Formation energy and density of crystals of space group P6_3/mmc

The table collects MACE-MPA-0 results from MACE for the formation energy and density of 12 crystals of space group P6_3/mmc.

| crystal | formation energy (eV/atom) | density (g/cm³) |
|---|---|---|
| ZnAg3 | -0.0310 | 9.42 |
| NiIrGe | -0.1600 | 13.68 |
| MgHfSi | -0.2132 | 7.28 |
| Pd2Ge | -0.4236 | 10.28 |
| Nb2SiAs | -0.4602 | 6.91 |
| LiAgO | -0.8452 | 6.19 |
| BaPdSe3 | -0.9253 | 6.14 |
| HfAs | -0.9865 | 10.53 |
| CsCaBr3 | -2.1306 | 3.43 |
| TiO2 | -3.1579 | 1.78 |
| SrTiO3 | -3.2538 | 4.80 |
| YAlO3 | -3.3819 | 4.51 |

A higher density largely goes together with a higher formation energy, though not for every pair of crystals. HfAs departs from this trend: its density is higher than that of MgHfSi (10.53 g/cm³ against 7.28 g/cm³), yet its formation energy is lower (-0.9865 eV/atom against -0.2132 eV/atom). Separating the 4 crystals that contain oxygen from the rest gives mean values of density of 4.32 g/cm³ and 8.46 g/cm³, respectively.